Effective hole mass and band gap of crystals of 5 elements

The table lists effective hole mass and band gap for 12 crystals of 5 elements, calculated with AM05 in VASP 6.6.1. Geometries come from an earlier relaxation with PBE. The mean atomic mass column comes from the formula, not from the calculations.

\begin{tabular}{lrrrr}
\hline
crystal & structure & hole mass (mₑ) & band gap (eV) & mean atomic mass (u) \\
\hline
Li4AlGa2InO8 & C2 & 1.80 & 2.8 & 27.3 \\
CsRbKScH6 & F-43m & 1.26 & 2.8 & 30.8 \\
Ba2ZrHfSO5 & Imma & 0.92 & 2.4 & 65.6 \\
Y3Sc2Al6InN12 & P31m & 1.09 & 2.0 & 33.4 \\
LaTlCdMoO6 & F-43m & 1.24 & 1.9 & 64.8 \\
Y3ScAl6In2N12 & P31m & 1.24 & 1.8 & 36.3 \\
CaLaTlMoO6 & F-43m & 1.07 & 1.6 & 57.5 \\
ZnCdGeSnO6 & R3 & 3.24 & 1.5 & 46.5 \\
LaZnTlMoO6 & F-43m & 1.09 & 1.4 & 60.1 \\
Cs4CaSn2PbBr12 & I4/mmm & 0.17 & 1.3 & 98.8 \\
CsRbCdSnI6 & Pm & 0.31 & 0.8 & 121.1 \\
CsRbCdSnI6 & P2/m & 0.32 & 0.8 & 121.1 \\
\hline
\end{tabular}

On the whole, effective hole mass runs against mean atomic mass: the higher the mean atomic mass, the smaller the effective hole mass, with exceptions. Compare LaTlCdMoO6 and Y3Sc2Al6InN12. LaTlCdMoO6 has a higher mean atomic mass (64.8 u vs 33.4 u), but its effective hole mass is larger: 1.24 mₑ vs 1.09 mₑ. Effective hole mass spans from 0.17 mₑ for Cs4CaSn2PbBr12 to 3.24 mₑ for ZnCdGeSnO6. Effective hole mass averages 0.52 mₑ over the 4 crystals that contain caesium and 1.46 mₑ over the remaining ones.

Some of these crystals exist only on paper, and calculations of this kind do not show which ones can be made.